**Calculated outward shift of the neighbours, defect formation energy and maximum shift of a host atom of point defects in crystals that contain nitrogen**

Calculated values of the outward shift of the neighbours, defect formation energy and maximum shift of a host atom are given below for 18 point defects in crystals that contain nitrogen. They were obtained with MACE-MPA-0, using MACE 0.3.16.

```
crystal     crystal structure                                                                                                defect  mean outward shift of neighbours (Å)  defect formation energy (eV)  max. shift of a host atom (Å)
Si5GeN8                   I-4                                                            Si vacancy (site 2 of 2), cell of 27 atoms                                   0.2                         9.439                           0.78
GaInN2                   P3m1                                                            Ga vacancy (site 3 of 3), cell of 35 atoms                                   0.4                         6.079                           0.47
AlGaAsN                   R3m                                                                    As-on-N antisite, cell of 28 atoms                                   0.4                         0.499                           0.44
B6P5N                      Cm                                                             P vacancy (site 3 of 3), cell of 35 atoms                                   0.3                         3.215                           0.36
Ge5SnN8                 F-43m                                                            Ge vacancy (6-fold site), cell of 27 atoms                                   0.2                         6.331                           0.31
AlN               zinc blende                                                                          Al vacancy, cell of 53 atoms                                   0.2                         8.095                           0.19
Sc5InN6                  C2/m                                                   N vacancy (next to 1 In and 5 Sc), cell of 23 atoms                                   0.0                         3.075                           0.17
Al3Ga2InN6                 Cm                                                     In-on-Ga antisite (site 2 of 2), cell of 36 atoms                                   0.2                         1.297                           0.16
Ti2NbN3                  C2/m                                                                          Nb vacancy, cell of 23 atoms                                   0.0                         1.738                           0.15
GaAl3N4                 P-42m                                   Ga vacancy, −3% biaxial strain in the (001) plane, cell of 31 atoms                                   0.1                         6.840                           0.14
AlGaPN                   P3m1  Ga-on-P antisite (next to 3 Al and 1 Ga), +0.8% biaxial strain in the (0001) plane, cell of 32 atoms                                   0.1                         2.549                           0.12
Zr2Hf3N5                 Immm                                                            Hf vacancy (site 1 of 2), cell of 29 atoms                                   0.1                         2.313                           0.11
Si3Ge3N8                   Pm                                                             N vacancy (site 4 of 8), cell of 27 atoms                                   0.0                         4.690                           0.08
ZrTi2N3                 P-3m1                                                                   Zr-on-Ti antisite, cell of 24 atoms                                   0.1                         0.462                           0.07
Si2GeN4                   R3m                                                     Si-on-Ge antisite (6-fold site), cell of 28 atoms                                  -0.1                        -2.787                           0.07
GaAlN2                   P3m1                                                     Al-on-Ga antisite (site 1 of 2), cell of 32 atoms                                   0.0                        -1.869                           0.06
HfNbCN                    R3m                                                                   Hf-on-Nb antisite, cell of 28 atoms                                   0.0                        -1.276                           0.04
HfTaNb2N4                P3m1                                                                   Ta-on-Hf antisite, cell of 32 atoms                                   0.0                         1.526                           0.03
```

The outward shift of the neighbours tends to be larger where the maximum shift of a host atom is larger. The tendency does not hold for the N vacancy in Sc5InN6 and the Hf vacancy in Zr2Hf3N5. Here the N vacancy in Sc5InN6 has the larger maximum shift of a host atom (0.17 Å, against 0.11 Å for the Hf vacancy in Zr2Hf3N5), but its outward shift of the neighbours, 0.0 Å, is smaller than the 0.1 Å found for the Hf vacancy in Zr2Hf3N5.

The Nb vacancy in Ti2NbN3 and the Zr-on-Ti antisite in ZrTi2N3 constitute a further case in which the tendency is not obeyed. Despite the larger maximum shift of a host atom of the Nb vacancy in Ti2NbN3 (0.15 Å, as against 0.07 Å), the outward shift of the neighbours calculated for the Nb vacancy in Ti2NbN3, 0.0 Å, is smaller than the 0.1 Å of the Zr-on-Ti antisite in ZrTi2N3. Of the crystals listed, 3 contain hafnium. Their mean maximum shift of a host atom is 0.06 Å, against 0.24 Å for the others.

Energies are given for neutral defects. The pure elements serve as the reservoirs with which atoms are exchanged.